For 14 point defects in crystals that contain tin, the outward shift of the neighbours and maximum shift of a host atom given below were obtained from PET-OMat-S calculations performed with UPET 0.3.1.

| crystal | crystal structure | defect | mean outward shift of neighbours (Å) | max. shift of a host atom (Å) |
|---|---|---|---|---|
| Ca2GaSn | Amm2 | Ga-on-Sn antisite, cell of 28 atoms | -0.11 | 0.11 |
| SnS2 | – | S-on-Sn antisite, sheet, cell of 36 atoms | -0.12 | 0.13 |
| Ge3Sn | R3m | Sn-on-Ge antisite (next to 3 Ge and 1 Sn), cell of 28 atoms | 0.13 | 0.13 |
| MgCuSn | half-Heusler | Cu vacancy, cell of 23 atoms | -0.04 | 0.16 |
| Si7Sn | P-43m | Si-on-Sn antisite, cell of 32 atoms | -0.17 | 0.17 |
| Si4Ge3Sn2C3 | P3m1 | Sn-on-Si antisite (site 1 of 4), cell of 36 atoms | 0.20 | 0.20 |
| Si5SnC6 | C2 | C-on-Si antisite (site 1 of 3), cell of 36 atoms | -0.22 | 0.23 |
| Si2Ge3SnN8 | Pm | N vacancy (site 8 of 8), cell of 27 atoms | -0.03 | 0.26 |
| HfSi2SnO8 | I-4m2 | O vacancy (2-fold site), cell of 35 atoms | -0.25 | 0.27 |
| ZrSi3GeSnN8 | R3m | N vacancy (next to 1 Ge, 2 Si and 1 Zr), cell of 27 atoms | 0.04 | 0.30 |
| MoSnO4 | Cmmm | Sn vacancy, cell of 23 atoms | 0.23 | 0.30 |
| ZnSnAsP | P3m1 | As vacancy, cell of 35 atoms | -0.15 | 0.35 |
| Sn3PbO8 | Cmmm | O vacancy (site 3 of 3), cell of 23 atoms | -0.11 | 0.72 |
| GeSnO4 | I-4m2 | Ge vacancy, cell of 29 atoms | 0.14 | 0.79 |

Among the crystals considered, the Ge vacancy in GeSnO4 has the largest maximum shift of a host atom (0.79 Å) and the Ga-on-Sn antisite in Ca2GaSn the smallest (0.11 Å). Within this set, the outward shift of the neighbours does not vary in any consistent way with the maximum shift of a host atom.